Calculated ionisation energy and band gap of films that contain oxygen

For 11 films that contain oxygen, the ionisation energy and band gap given below were obtained from vdW-DF-C09 calculations carried out in SIESTA. Prior to these calculations, all structures were relaxed with PBEsol.

```
crystal         crystal structure    film  ionisation energy (eV)  band gap (eV)
In2O3(100)                   Pbcn   4.0 Å                   6.055          0.867
Cu2O(111)                   Pn-3m   7.3 Å                   5.056          0.663
HfO2(001)                    Pbca   5.0 Å                   7.335          3.206
YNbO4(100)                   P2_1   5.1 Å                   6.660          2.680
Mg2ZnO3(001)                 C2/m   5.7 Å                   5.702          2.169
TaNbO5(010)                    Cm   7.7 Å                   6.325          2.294
AlInCu2O4(010)               C2/m   7.6 Å                   4.802          0.335
GaInO3(0001)                  R-3  14.1 Å                   6.294          1.724
Bi4PClO4(010)                C2/m   7.7 Å                   4.471          1.001
LiIO3(10-10)                 P6_3  18.7 Å                   6.339          3.331
SiGeO4(100)               P-42_1m   6.5 Å                   8.491          2.875
```

Ionisation energy and band gap are positively correlated in this set: crystals whose ionisation energy is higher mostly have a larger band gap. Cu2O(111) and Bi4PClO4(010) run counter to this tendency. With 5.056 eV, Cu2O(111) has a higher ionisation energy than Bi4PClO4(010) with 4.471 eV, but a smaller band gap: 0.663 eV compared with 1.001 eV. For GaInO3(0001) and LiIO3(10-10), the ionisation energy is almost the same (6.294 eV versus 6.339 eV), whereas the band gap differs clearly (1.724 eV versus 3.331 eV). The mean band gap is 0.975 eV for the 3 crystals that contain indium and 2.277 eV for all other crystals in the table.